The table lists the maximum atomic spin moment and substitution energy of 6 point defects in crystals that contain palladium, calculated with PBE in GPAW.

```
crystal     crystal structure                      defect  max. spin moment of an atom (μB)  substitution energy (eV)
NiPd2RuGe2              P-4m2  Fe-doped, cell of 24 atoms                             2.188                    −0.185
BaNaPdH3             P6_3/mmc  Sr-doped, cell of 36 atoms                             0.045                    −0.001
Fe6PdPt                P4/mmm  Pb-doped, cell of 32 atoms                             2.668                     1.869
CaPdBr6                   R-3  Ag-doped, cell of 32 atoms                             0.216                     1.468
FePd                     R-3m  Pt-doped, cell of 32 atoms                             2.939                    −0.700
LiPd2Sn               Heusler  Fe-doped, cell of 32 atoms                             2.136                     1.602
```

Pt-doped FePd shows the largest maximum atomic spin moment of the set, 2.939 μB, and Sr-doped BaNaPdH3 the smallest, 0.045 μB. Sorting by maximum atomic spin moment gives no consistent order in substitution energy.

Only neutral defects are considered. The pure elements serve as the reservoir for exchanged atoms.